Calculated net spin moment per atom, degree of spin polarisation near the Fermi level and density of states near the Fermi level for crystals that contain tin

For 11 crystals that contain tin, the net spin moment per atom, degree of spin polarisation near the Fermi level and density of states near the Fermi level were calculated with LDA in GPAW, and the results are collected below. The crystal structures had been relaxed beforehand with a different method, rev-vdW-DF2. Unlike the other columns, the mean atomic mass is not calculated but taken from the chemical formula.

```json
[
  {"crystal": "HfVSnSe6", "structure": "P3m1", "net moment per atom (μB)": 0.12, "mean atomic mass (u)": 91.33, "degree of spin polarisation (%)": 63.8, "DOS within 0.2 eV of the Fermi level (states/eV per atom)": 0.4},
  {"crystal": "MoSiSnO6", "structure": "R3", "net moment per atom (μB)": 0.22, "mean atomic mass (u)": 37.64, "degree of spin polarisation (%)": 99.9, "DOS within 0.2 eV of the Fermi level (states/eV per atom)": 0.4},
  {"crystal": "ZrVSnSe6", "structure": "P3m1", "net moment per atom (μB)": 0.12, "mean atomic mass (u)": 81.63, "degree of spin polarisation (%)": 61.5, "DOS within 0.2 eV of the Fermi level (states/eV per atom)": 0.4},
  {"crystal": "TiVSnSe6", "structure": "P3m1", "net moment per atom (μB)": 0.12, "mean atomic mass (u)": 76.82, "degree of spin polarisation (%)": 42.9, "DOS within 0.2 eV of the Fermi level (states/eV per atom)": 0.4},
  {"crystal": "VSnSe2S2", "structure": "P3m1", "net moment per atom (μB)": 0.17, "mean atomic mass (u)": 65.29, "degree of spin polarisation (%)": 76.6, "DOS within 0.2 eV of the Fermi level (states/eV per atom)": 0.4},
  {"crystal": "VSnSe2S2", "structure": "Pm", "net moment per atom (μB)": 0.09, "mean atomic mass (u)": 65.29, "degree of spin polarisation (%)": 23.4, "DOS within 0.2 eV of the Fermi level (states/eV per atom)": 0.5},
  {"crystal": "VSnSe3S", "structure": "P3m1", "net moment per atom (μB)": 0.18, "mean atomic mass (u)": 73.10, "degree of spin polarisation (%)": 73.7, "DOS within 0.2 eV of the Fermi level (states/eV per atom)": 0.5},
  {"crystal": "VSnTe3Se", "structure": "P3m1", "net moment per atom (μB)": 0.14, "mean atomic mass (u)": 105.24, "degree of spin polarisation (%)": 6.9, "DOS within 0.2 eV of the Fermi level (states/eV per atom)": 0.6},
  {"crystal": "Ti2Si3Sn2C3", "structure": "P3m1", "net moment per atom (μB)": 0.06, "mean atomic mass (u)": 45.34, "degree of spin polarisation (%)": 7.7, "DOS within 0.2 eV of the Fermi level (states/eV per atom)": 0.6},
  {"crystal": "CoAuSn4", "structure": "C2/m", "net moment per atom (μB)": 0.07, "mean atomic mass (u)": 121.79, "degree of spin polarisation (%)": 6.7, "DOS within 0.2 eV of the Fermi level (states/eV per atom)": 0.6},
  {"crystal": "V2Si3Sn2C3", "structure": "P3m1", "net moment per atom (μB)": 0.38, "mean atomic mass (u)": 45.96, "degree of spin polarisation (%)": 16.6, "DOS within 0.2 eV of the Fermi level (states/eV per atom)": 0.8}
]
```

On the whole, the density of states near the Fermi level is lower where the degree of spin polarisation near the Fermi level is higher, although the rule is not strict. Not every pair fits, however. Compared with TiVSnSe6, VSnSe3S has the higher degree of spin polarisation near the Fermi level, 73.7 % against 42.9 %, and still its density of states near the Fermi level of 0.5 states/eV per atom is higher than the 0.4 states/eV per atom of TiVSnSe6. The highest degree of spin polarisation near the Fermi level belongs to MoSiSnO6 (99.9 %) and the lowest to CoAuSn4 (6.7 %).